# Table of volume per atom and density, elemental crystals

The table lists the volume per atom and density of 10 elemental crystals, calculated with BEEF-vdW in VASP.

| crystal | volume per atom (Å³) | density (g/cm³) |
|---|---|---|
| C (P6_3/mmc) | 5.69 | 3.50 |
| Ge (diamond) | 24.39 | 4.95 |
| Sn (diamond) | 37.93 | 5.20 |
| Sn (I4_1/amd) | 29.35 | 6.72 |
| Ag (fcc) | 18.56 | 9.65 |
| Pb (fcc) | 33.02 | 10.42 |
| Ru (hcp) | 13.90 | 12.07 |
| Au (fcc) | 18.60 | 17.59 |
| Pt (fcc) | 15.93 | 20.34 |
| Os (hcp) | 14.31 | 22.07 |

No clear relation between the density and the volume per atom is seen in this table. Density in g/cm³ is 1.6605 times the mean atomic mass in u divided by the volume per atom in Å³. Sn (diamond) has the largest volume per atom in the table (37.93 Å³), and C has the smallest volume per atom (5.69 Å³).